Point defects in crystals that contain zinc, with calculated distance to the site's neighbours and change in volume per atom

This entry gives distance to the site's neighbours and change in volume per atom for 14 point defects in crystals that contain zinc. The values come from r2SCAN+D4 calculations in the unnamed plane-wave code.

```
crystal,crystal structure,defect,mean distance to neighbours (Å),change in volume (%)
ZnAg2SiTe4,I-4,"Bi-doped, cell of 40 atoms",2.942,2.3
Zn5CdTe3Se3,P3m1,"Cl-doped, cell of 36 atoms",2.659,1.5
CaZn3O4,R3m,25% F,2.160,7.3
HgZnTe2,R3m,"Ga-doped, cell of 28 atoms",2.789,1.4
MgZnH4O4,C2/m,"Sb-doped, cell of 40 atoms",2.361,7.5
Zn2In2S5,R3m,"P-doped, cell of 36 atoms",2.245,0.3
Sr2ZnCu2S2O2,I4/mmm,10% Cl,3.001,4.6
Zn3N2,Ia-3,"O-doped, cell of 40 atoms",2.203,1.0
ZnO,wurtzite,5.56% Mg,1.957,0.0
MgZnCd2S4,Pm,12.5% Cl,2.631,1.9
MgZn4Te2Se3,Cm,6.67% As,2.393,-0.1
Zn3CdTe4,Pm,8.33% Al,2.662,1.2
Mg2Zn3S5,R3m,"Li-doped, cell of 40 atoms",2.362,-0.8
ZnCdSi2P4,I-4,"Au-doped, cell of 40 atoms",2.418,-0.8
```

Distance to the site's neighbours says little about change in volume per atom in this set. No clear pattern shows. The mean change in volume per atom is 4.8 % over the 4 crystals that contain oxygen. Over the others it is 0.8 %. For Sb-doped MgZnH4O4 and Li-doped Mg2Zn3S5, the distance to the site's neighbours is close (2.361 Å, 2.362 Å). The change in volume per atom is 7.5 % for Sb-doped MgZnH4O4 and -0.8 % for Li-doped Mg2Zn3S5.